This table collects the density and volume per atom of 11 crystals that contain platinum. The values come from PBEsol calculations carried out in VASP 6.6.1.

| crystal | structure | density (g/cm³) | volume per atom (Å³) |
|---|---|---|---|
| Pt2Bi3Sb | P2_1 | 12.82 | 24.6 |
| InPtSn | P-4m2 | 10.83 | 21.9 |
| Al3CuPtRu | Pmmm | 7.66 | 15.9 |
| PdPt2Si | P2_1/m | 13.82 | 15.8 |
| ZnAu5Pt6 | P-6m2 | 19.59 | 15.7 |
| Pt2SiGe | P4mm | 13.55 | 15.0 |
| NbCu2Pt | P4/mmm | 12.20 | 14.1 |
| Ni5Pd2PtSi8 | Pm | 7.43 | 12.9 |
| CoNiPt2 | Cm | 16.35 | 12.9 |
| Al2CoPt | P2/m | 9.97 | 12.8 |
| CoNi3PdPt3 | P-4m2 | 15.02 | 12.8 |

Knowing the volume per atom of a crystal in this table says little about its density. Density is the mean atomic mass divided by the volume per atom. With the mass in u and the volume in Å³, the quotient times 1.6605 gives g/cm³.